For 9 crystals of space group Cmmm that contain silicon, we compute the density and Fermi velocity with PBE, using CP2K 2026.2, and collect the results in the table below.

| crystal | density (g/cm³) | mean Fermi velocity (×10⁵ m/s) |
|---|---|---|
| Ti2SiO | 4.1 | 3.4 |
| VSi | 5.0 | 4.5 |
| TiNbSi2 | 5.3 | 4.2 |
| ZrSi | 5.4 | 4.4 |
| NbSi | 6.3 | 7.3 |
| HfTiSi2 | 7.3 | 3.9 |
| TiTaSi2 | 7.7 | 4.6 |
| TaSi | 11.0 | 8.3 |
| WSi | 12.1 | 8.0 |

At 8.3 ×10⁵ m/s, the Fermi velocity of TaSi is the highest Fermi velocity in the table. The lowest Fermi velocity belongs to Ti2SiO, with 3.4 ×10⁵ m/s. Most crystals follow one pattern here: the higher the density, the higher the Fermi velocity.

Compared with VSi, HfTiSi2 goes against the trend. It has a higher density, 7.3 g/cm³ instead of 5.0 g/cm³, and still its Fermi velocity of 3.9 ×10⁵ m/s is lower than the 4.5 ×10⁵ m/s of VSi. The Fermi velocity climbs steadily through the series VSi 4.5 ×10⁵ m/s, NbSi 7.3 ×10⁵ m/s, TaSi 8.3 ×10⁵ m/s, in which one element moves down its group. For the Fermi velocity, we find a mean of 4.0 ×10⁵ m/s among the 4 crystals that contain titanium and a mean of 6.5 ×10⁵ m/s among the others.